**Table of change in volume per atom and distance to the site's neighbours for point defects in crystals that contain zinc**

Calculated change in volume per atom and distance to the site's neighbours (method r2SCAN+rVV10, code unnamed) are tabulated for 10 point defects in crystals that contain zinc.

<table>
<tr><th>crystal</th><th>crystal structure</th><th>defect</th><th>change in volume (%)</th><th>mean distance to neighbours (Å)</th></tr>
<tr><td>Zn3Hg2Se5</td><td>R3m</td><td>Cd-doped, cell of 30 atoms</td><td>1.560</td><td>2.64</td></tr>
<tr><td>ZnSnAs2</td><td>I-42d</td><td>Ag-doped, cell of 32 atoms</td><td>0.650</td><td>2.53</td></tr>
<tr><td>Cu2ZnSnSe4</td><td>I-4</td><td>Mn-doped, cell of 32 atoms</td><td>-1.454</td><td>2.47</td></tr>
<tr><td>TiZnO3</td><td>R3c</td><td>As-doped, cell of 40 atoms</td><td>4.972</td><td>2.40</td></tr>
<tr><td>ZnGaNO</td><td>Pca2_1</td><td>Se-doped, cell of 32 atoms</td><td>5.592</td><td>2.37</td></tr>
<tr><td>ZnSnP2</td><td>I-42d</td><td>Pd-doped, cell of 32 atoms</td><td>-2.116</td><td>2.33</td></tr>
<tr><td>Cu2ZnSnS4</td><td>I-42m</td><td>Mn-doped, cell of 32 atoms</td><td>-1.479</td><td>2.32</td></tr>
<tr><td>ZnAl2O4</td><td>spinel</td><td>Se-doped, cell of 28 atoms</td><td>3.936</td><td>2.15</td></tr>
<tr><td>ZnGeN2</td><td>P3m1</td><td>Fe-doped, cell of 36 atoms</td><td>-0.324</td><td>1.99</td></tr>
<tr><td>ZnGa2O4</td><td>spinel</td><td>Ni-doped, cell of 28 atoms</td><td>-0.089</td><td>1.96</td></tr>
</table>

The largest change in volume per atom belongs to Se-doped ZnGaNO and the smallest change in volume per atom to Pd-doped ZnSnP2. Sorting by change in volume per atom leaves the distance to the site's neighbours without a recognizable pattern.